Films with (110) faces that contain phosphorus: surface energy and mean nearest-neighbour distance

The surface energy and mean nearest-neighbour distance shown here for 6 films with (110) faces that contain phosphorus are calculated values. MACE was used, with MACE-MPA-0+D3(BJ) as the method.

| crystal | crystal structure | film | surface energy (J/m²) | mean nearest-neighbour distance (Å) |
|---|---|---|---|---|
| SrCaPCl(110) | P4/mmm | 9.1 Å | 0.517 | 2.874 |
| InP(110) | zinc blende | 4.2 Å | 0.682 | 2.500 |
| GaP(110) | zinc blende | 9.6 Å | 1.024 | 2.337 |
| AlP(110) | zinc blende | 11.6 Å | 1.119 | 2.330 |
| BP(110) | zinc blende | 11.2 Å | 2.217 | 1.906 |
| NbP(110) | I4_1md | 3.5 Å | 2.507 | 2.484 |

When the crystals are compared by surface energy, those with the higher values are mostly found to have a smaller mean nearest-neighbour distance. This does not hold for every pair. NbP(110) has a higher surface energy than AlP(110) (2.507 J/m² against 1.119 J/m²), but a larger mean nearest-neighbour distance (2.484 Å against 2.330 Å). Of all crystals in the table, BP(110) has the smallest mean nearest-neighbour distance (1.906 Å) and SrCaPCl(110) the largest (2.874 Å).